Densities of states near the Fermi level for a set of crystals that contain chromium

For 9 crystals that contain chromium, the table gives the densities of states near the Fermi level as calculated with PBEsol. The calculations were run in SIESTA. I should mention that the geometries were relaxed with r2SCAN before these calculations were done. I added the mean atomic mass for comparison. It comes from the formula, not from the calculations.

<table>
<tr><th>crystal</th><th>structure</th><th>mean atomic mass (u)</th><th>DOS within 0.2 eV of the Fermi level (states/eV per atom)</th></tr>
<tr><td>Ta3Cr5</td><td>P4/mmm</td><td>100</td><td>0.607</td></tr>
<tr><td>Nb2Cr3Mo</td><td>R-3m</td><td>73</td><td>1.213</td></tr>
<tr><td>CrIn2F4</td><td>I4/mmm</td><td>51</td><td>0.305</td></tr>
<tr><td>Cr2Mo2C3</td><td>C2/m</td><td>47</td><td>0.676</td></tr>
<tr><td>CrRuCN</td><td>P6_3mc</td><td>45</td><td>0.705</td></tr>
<tr><td>CrMoN2</td><td>P-3m1</td><td>44</td><td>0.664</td></tr>
<tr><td>CrP2</td><td>C2/m</td><td>38</td><td>0.250</td></tr>
<tr><td>TiCrSiC</td><td>R3m</td><td>35</td><td>0.944</td></tr>
<tr><td>TiCrSiC3</td><td>P3m1</td><td>27</td><td>0.375</td></tr>
</table>

Nb2Cr3Mo has the highest density of states near the Fermi level in the table, 1.213 states/eV per atom, and CrP2 the lowest, 0.250 states/eV per atom. Comparing the density of states near the Fermi level with the mean atomic mass, there is no clear relation between them for this set of crystals. For the 3 crystals that contain molybdenum, the average density of states near the Fermi level is 0.851 states/eV per atom. For all the others it is 0.531 states/eV per atom.